### Calculated elastic constant C11 and lattice parameter a of crystals of space group R3m

We calculated the elastic constant C11 and lattice parameter a of 10 crystals of space group R3m with PET-MAD-S 1.6+D3(BJ), using UPET, and list them in the following table.

```
crystal     C11 (GPa)   a (Å)
Al2SeS          109.7  3.6684
SnPbAsP          69.3  4.0762
AlGa3TlSb5       83.7  4.3914
ScSbTeSe2        87.6  4.0211
Al3Ga4As7       130.3  3.9915
GaInSe2          80.9  3.8841
GaInTe2          64.8  4.1868
MoAsF           128.8  3.0482
GaInS2           95.5  3.7190
ZrSiC2          277.6  3.3112
```

Across the table, a higher elastic constant C11 generally occurs with a smaller lattice parameter a. AlGa3TlSb5 runs against this trend: its elastic constant C11 is higher than that of SnPbAsP (83.7 GPa against 69.3 GPa), yet its lattice parameter a is larger (4.3914 Å against 4.0762 Å). ScSbTeSe2 and GaInSe2 likewise deviate from the trend. With 87.6 GPa, the elastic constant C11 of ScSbTeSe2 is higher than the 80.9 GPa of GaInSe2, but the lattice parameter a of ScSbTeSe2 is larger: 4.0211 Å against 3.8841 Å.